We calculated the formation energy, volume per atom and maximum zone-centre phonon frequency without LO shift of 16 crystals of space group P4/nmm with PET-MAD-S 1.6, using UPET, and collect the results here. Only the mean atomic mass is not a calculated result. It is obtained from the chemical formula.

| crystal | formation energy (eV/atom) | mean atomic mass (u) | volume per atom (Å³) | max. phonon at Γ, no LO shift (cm⁻¹) |
|---|---|---|---|---|
| NaCdSi | 0.105 | 54 | 23.1 | 220 |
| LaGaRu | -0.598 | 103 | 23.0 | 220 |
| InAgSe2 | -0.404 | 95 | 23.0 | 220 |
| CaCdBiF | -1.762 | 95 | 22.7 | 222 |
| Ge2SeS | -0.166 | 64 | 22.4 | 281 |
| YPt2SnP | -0.899 | 126 | 19.6 | 302 |
| LaRuC | -0.092 | 84 | 19.3 | 497 |
| NaCuSe | -0.726 | 55 | 18.6 | 184 |
| ZrGa2Cu | -0.378 | 74 | 16.7 | 252 |
| ZrCuSi2 | -0.551 | 53 | 15.5 | 365 |
| Be2CdGe2 | 0.309 | 55 | 15.5 | 554 |
| NbCu | 0.095 | 78 | 15.2 | 227 |
| SrCaF4 | -4.259 | 34 | 14.8 | 408 |
| LiBe2Ge2 | -0.001 | 34 | 14.4 | 618 |
| WSiGe | -0.079 | 95 | 14.2 | 403 |
| TaNbN | -0.862 | 96 | 13.0 | 609 |

The maximum zone-centre phonon frequency without LO shift is highest for LiBe2Ge2, with 618 cm⁻¹, and lowest for NaCuSe, with 184 cm⁻¹. On the whole, a larger volume per atom goes with a lower maximum zone-centre phonon frequency without LO shift, but not in every case. Compare LaRuC and NbCu. The volume per atom is larger for LaRuC (19.3 Å³ against 15.2 Å³), but the maximum zone-centre phonon frequency without LO shift of LaRuC is higher (497 cm⁻¹ against 227 cm⁻¹), contrary to the trend.